# Crystals of three elements: density and formation energy

For 19 crystals of three elements, the density and formation energy were calculated with PET-OMAD-S using UPET. The results are given below. No calculation is involved in the mean atomic mass, which is determined by the formula.

| crystal | structure | density (g/cm³) | formation energy (eV/atom) | mean atomic mass (u) |
|---|---|---|---|---|
| CdGeP2 | Amm2 | 4.529 | 0.015 | 62 |
| CdPbS2 | Cm | 7.058 | -0.536 | 96 |
| BaAlSi | P-6m2 | 3.963 | -0.391 | 64 |
| Cu2HgBr4 | I-42m | 5.787 | -0.438 | 92 |
| NbAlN2 | P3m1 | 5.253 | -1.035 | 37 |
| CuAu3Sn4 | P2/m | 10.925 | -0.167 | 141 |
| ZnSnN2 | Pm | 6.500 | 0.010 | 53 |
| Hf2CN | Cm | 13.459 | -1.366 | 96 |
| Hg5Se4S | I-4m2 | 7.983 | -0.195 | 135 |
| ZrTaC2 | Pmmm | 9.958 | 0.150 | 74 |
| InB2Sb3 | Imm2 | 6.269 | 0.345 | 84 |
| TaSiC2 | Pm | 7.943 | 0.062 | 58 |
| Ge2SiN4 | R3m | 5.802 | -0.452 | 33 |
| La3ScAs4 | Pm-3m | 5.856 | -1.303 | 95 |
| Au3BiTe4 | C2/m | 10.408 | -0.063 | 164 |
| Ga2GeS4 | I-4m2 | 4.369 | -0.403 | 49 |
| Si4GeSn | P-1 | 3.742 | 0.056 | 51 |
| Sc2PbSe4 | Pnma | 6.099 | -1.373 | 88 |
| V6AsN2 | P312 | 6.270 | -0.625 | 45 |

In these data, the formation energy gives no clear indication of the density. Hf2CN and Sc2PbSe4 match closely in formation energy (-1.366 eV/atom, -1.373 eV/atom) but not in density (13.459 g/cm³, 6.099 g/cm³). InB2Sb3 shows the highest formation energy, 0.345 eV/atom, while Sc2PbSe4 shows the lowest formation energy, -1.373 eV/atom.